Calculated minimum direct gap and effective electron mass of crystals of four elements

For 8 crystals of four elements, the minimum direct gap and effective electron mass were calculated in VASP at the mBJ level and are listed in the table. Before these calculations, all structures had been relaxed with PBE. Unlike the other columns, the mean atomic mass needs no calculation and follows from the formula.

| crystal | minimum direct gap (eV) | mean atomic mass (u) | electron mass (mₑ) |
|---|---|---|---|
| Sc2HfPbO6 (P4/mmm) | 1.561 | 57 | 0.466 |
| SiGePb2O8 (C2/m) | 0.530 | 54 | 0.160 |
| AlGa6Sb2As5 (Cm) | 0.768 | 76 | 0.068 |
| Li6AgBiO6 (R-3m) | 2.373 | 32 | 0.547 |
| Bi4PIO4 (C2/m) | 1.011 | 106 | 0.228 |
| TiSiN2O (Cc) | 3.017 | 24 | 4.746 |
| ZrTiGe2O6 (P4/mmm) | 2.489 | 38 | 0.340 |
| Mg2Zn4Se5S (P3m1) | 2.901 | 61 | 0.242 |

TiSiN2O has the largest effective electron mass, at 4.746 mₑ. AlGa6Sb2As5 has the smallest, at 0.068 mₑ. The minimum direct gap mostly follows the effective electron mass. A crystal whose effective electron mass is larger usually also has a larger minimum direct gap. Sc2HfPbO6 and Mg2Zn4Se5S break the pattern. Sc2HfPbO6 has the larger effective electron mass, 0.466 mₑ to 0.242 mₑ, but its minimum direct gap is smaller, 1.561 eV to 2.901 eV.